Calculated minimum direct gap and ionisation energy of single layers

The table below summarises the minimum direct gap and ionisation energy of 18 single layers. All values were obtained from LDA calculations performed in GPAW 26.7.0. The calculations employ structures relaxed in advance with PBEsol.

<table>
<tr><th>crystal</th><th>minimum direct gap (eV)</th><th>ionisation energy (eV)</th></tr>
<tr><td>Ba3SO6</td><td>2.963</td><td>4.70</td></tr>
<tr><td>KBiCl4</td><td>2.736</td><td>7.58</td></tr>
<tr><td>CdGeCl6</td><td>2.513</td><td>7.61</td></tr>
<tr><td>SnPHS3</td><td>2.127</td><td>5.96</td></tr>
<tr><td>WMoSe4</td><td>1.539</td><td>5.47</td></tr>
<tr><td>CdGeBr6</td><td>1.412</td><td>6.83</td></tr>
<tr><td>ZrSnS4</td><td>1.404</td><td>6.75</td></tr>
<tr><td>SrBiO2F</td><td>1.385</td><td>5.03</td></tr>
<tr><td>PtSnSe4</td><td>1.190</td><td>5.63</td></tr>
<tr><td>Zr2HfS6</td><td>1.112</td><td>6.51</td></tr>
<tr><td>BiSb3Te6</td><td>1.055</td><td>5.27</td></tr>
<tr><td>ZrHfS4</td><td>0.984</td><td>6.50</td></tr>
<tr><td>BiSb3Se6</td><td>0.884</td><td>5.72</td></tr>
<tr><td>SrBiTe2F</td><td>0.830</td><td>5.47</td></tr>
<tr><td>Hf2SeS3</td><td>0.754</td><td>6.11</td></tr>
<tr><td>SrBiS2F</td><td>0.705</td><td>5.36</td></tr>
<tr><td>Zr2SeS3</td><td>0.701</td><td>6.20</td></tr>
<tr><td>SrBiSe2F</td><td>0.671</td><td>5.43</td></tr>
</table>

- The largest minimum direct gap in the table belongs to Ba3SO6 (2.963 eV), and the smallest to SrBiSe2F (0.671 eV).
- The ionisation energy and the minimum direct gap do not appear to be related in any systematic way here.
- Among the 6 crystals that contain selenium, the mean minimum direct gap is 0.957 eV. The remaining crystals have a mean of 1.602 eV.